**Formation energy, mean nearest-neighbour distance and maximum zone-centre phonon frequency without LO shift of crystals that contain gallium from calculation**

The following table gives calculated values of formation energy, mean nearest-neighbour distance and maximum zone-centre phonon frequency without LO shift for 15 crystals that contain gallium. The calculations were carried out in UPET 0.3.1 at the PET-OMat-S level. No calculation was needed for the mean atomic mass, which is obtained directly from the chemical formula.

| crystal | formation energy (eV/atom) | mean nearest-neighbour distance (Å) | max. phonon at Γ, no LO shift (cm⁻¹) | mean atomic mass (u) |
|---|---|---|---|---|
| Y2Sc5GaN8 (P4/mmm) | −1.60 | 2.24 | 623.9 | 36.5 |
| YAlGaN3 (Cm) | −1.16 | 1.98 | 699.5 | 37.9 |
| La2Ga4NiPd (Amm2) | −0.68 | 2.66 | 231.8 | 90.2 |
| Ti4GaBiC2 (P-6m2) | −0.64 | 2.34 | 605.2 | 61.8 |
| Al2GaIn5Se8 (C2) | −0.56 | 2.64 | 351.8 | 83.1 |
| SrGaNi2Si (I4mm) | −0.48 | 2.50 | 351.0 | 60.6 |
| CeGa2Co2 (I4/mmm) | −0.38 | 2.53 | 276.6 | 79.5 |
| Ga2AsP (Pm) | −0.37 | 2.42 | 346.9 | 61.3 |
| Ga3In4AsP6 (R3m) | −0.27 | 2.48 | 350.2 | 66.4 |
| Al2Ga3Sb3P2 (Cm) | −0.25 | 2.49 | 390.1 | 69.0 |
| AlGaSbP3 (P3m1) | −0.16 | 2.43 | 430.6 | 51.9 |
| GaSb (wurtzite) | −0.14 | 2.69 | 210.3 | 95.7 |
| GaInBiP (R3m) | −0.09 | 2.53 | 308.1 | 106.1 |
| Ga2SbAsP2 (Imm2) | −0.09 | 2.47 | 359.4 | 66.3 |
| Ga3In2TlSb6 (Pmm2) | −0.07 | 2.76 | 188.7 | 114.5 |

- As a rule, though not without exceptions, the crystals with a larger mean nearest-neighbour distance are those with a lower maximum zone-centre phonon frequency without LO shift.
- Not all crystals follow the trend, as Al2Ga3Sb3P2 and Ga2AsP show. The mean nearest-neighbour distance is larger for Al2Ga3Sb3P2 (2.49 Å versus 2.42 Å), but the maximum zone-centre phonon frequency without LO shift of Al2Ga3Sb3P2, 390.1 cm⁻¹, is higher than that of Ga2AsP, 346.9 cm⁻¹.
- Of all the crystals listed, YAlGaN3 shows the highest maximum zone-centre phonon frequency without LO shift (699.5 cm⁻¹) and Ga3In2TlSb6 the lowest (188.7 cm⁻¹).